For this report, 15 point defects in crystals that contain manganese were studied. Their maximum atomic spin moment, outward shift of the neighbours, maximum shift of a host atom and maximum gap near the Fermi level, as calculated with r2SCAN in VASP 6.6.1, are shown in the table.

| crystal | crystal structure | defect | max. spin moment of an atom (μB) | mean outward shift of neighbours (Å) | max. shift of a host atom (Å) | max. gap near the Fermi level (eV) |
|---|---|---|---|---|---|---|
| ZrMnO3 | R3c | Zr-on-Mn antisite, cell of 40 atoms | 4.457 | -0.016 | 0.1 | 1.77 |
| Li2MnN2 | P-3m1 | N vacancy, cell of 44 atoms | 3.273 | 0.046 | 0.1 | 0.86 |
| MnRh2O4 | spinel | Rh-on-Mn antisite, cell of 28 atoms | 4.369 | 0.058 | 0.1 | 0.79 |
| MnO | R-3m | O vacancy, cell of 27 atoms | 4.449 | -0.064 | 0.1 | 1.34 |
| LiMn2InTe4 | I-42m | Mn vacancy, cell of 31 atoms | 4.352 | -0.061 | 0.1 | 1.06 |
| ZrMnF6 | Fm-3m | Mn vacancy, cell of 31 atoms | 4.067 | 0.102 | 0.1 | 2.70 |
| MnSbSe2I | C2/m | Mn vacancy (next to 4 I and 2 Se), cell of 29 atoms | 4.371 | 0.039 | 0.1 | 0.60 |
| MnWO4 | P2/c | O vacancy (next to 1 Mn and 2 W), cell of 23 atoms | 4.475 | 0.005 | 0.1 | 0.92 |
| MgMnO3 | R-3 | Mg-on-Mn antisite, cell of 40 atoms | 2.789 | 0.119 | 0.1 | 2.37 |
| Ba3Mn2O8 | R-3m | Ba vacancy (6-fold site), cell of 25 atoms | 1.635 | 0.104 | 0.2 | 1.07 |
| MnAl2O4 | spinel | Mn vacancy, cell of 27 atoms | 4.168 | 0.070 | 0.2 | 2.28 |
| MnO2 | P4_2nm | Mn vacancy, cell of 35 atoms | 2.687 | 0.113 | 0.2 | 0.56 |
| Sr2MnO4 | I4/mmm | Sr vacancy, cell of 27 atoms | 2.671 | 0.083 | 0.2 | 0.78 |
| MgMnO2 | C2/m | Mn vacancy, cell of 31 atoms | 4.491 | 0.132 | 0.3 | 1.26 |
| MnCO3 | R-3c | C vacancy, cell of 39 atoms | 4.567 | 0.393 | 0.5 | 1.17 |

The C vacancy in MnCO3 has the largest outward shift of the neighbours in the table (0.393 Å), while the smallest outward shift of the neighbours belongs to the O vacancy in MnO (-0.064 Å). On the whole, the maximum shift of a host atom tends to be larger where the outward shift of the neighbours is larger. An exception is the Mg-on-Mn antisite in MgMnO3: its outward shift of the neighbours is larger than that of the Mn vacancy in MnAl2O4 (0.119 Å against 0.070 Å), yet its maximum shift of a host atom is smaller (0.1 Å against 0.2 Å).